For 17 crystals of space group P4mm, the net spin moments per atom were calculated with PBE, using SIESTA, and the results are collected in the table. The structures used here had been relaxed beforehand with a different method, PBEsol. The column of mean atomic mass comes from the formula, not from the calculations.

| crystal | net moment per atom (μB) | mean atomic mass (u) |
|---|---|---|
| CoNiAs2O6 | 0.14 | 36.35 |
| Fe2CoNi | 1.96 | 57.33 |
| MnFeCo3Ni3 | 1.39 | 57.96 |
| Mn2AlGaGe2 | 0.59 | 58.64 |
| Ti2Al5Co2Rh5 | 0.03 | 61.65 |
| MnBiO3 | 0.79 | 62.38 |
| Fe2CoPd | 1.91 | 69.26 |
| Mn3In2Ru3C2 | 0.74 | 72.17 |
| Fe2Co3Pd3 | 1.48 | 75.97 |
| Fe5Co6CuPt2 | 1.77 | 77.61 |
| MnFeCoPt | 2.15 | 91.20 |
| Mn2FeCoNi2Pt2 | 1.71 | 91.53 |
| Fe3Ag3Sb2 | 0.91 | 91.83 |
| FeCu2WSb2 | 0.00 | 101.72 |
| Mn2Ni3Ir3 | 0.80 | 107.83 |
| Mn2Ni3Pt3 | 1.16 | 108.90 |
| Fe2Co3Pt3 | 1.48 | 109.22 |

In these data the net spin moment per atom does not follow the mean atomic mass in any evident way. With a mean atomic mass of 91.20 u for MnFeCoPt and 91.83 u for Fe3Ag3Sb2, the two crystals are almost alike in this respect, yet their net spin moment per atom differs markedly, 2.15 μB compared with 0.91 μB. A mean net spin moment per atom of 1.48 μB is found for the 10 crystals that contain iron, compared with 0.61 μB for all others. The net spin moment per atom spans from 0.00 μB for FeCu2WSb2 to 2.15 μB for MnFeCoPt.

It should be kept in mind that some of these crystals exist only on paper, and calculations like these do not show whether they can be made.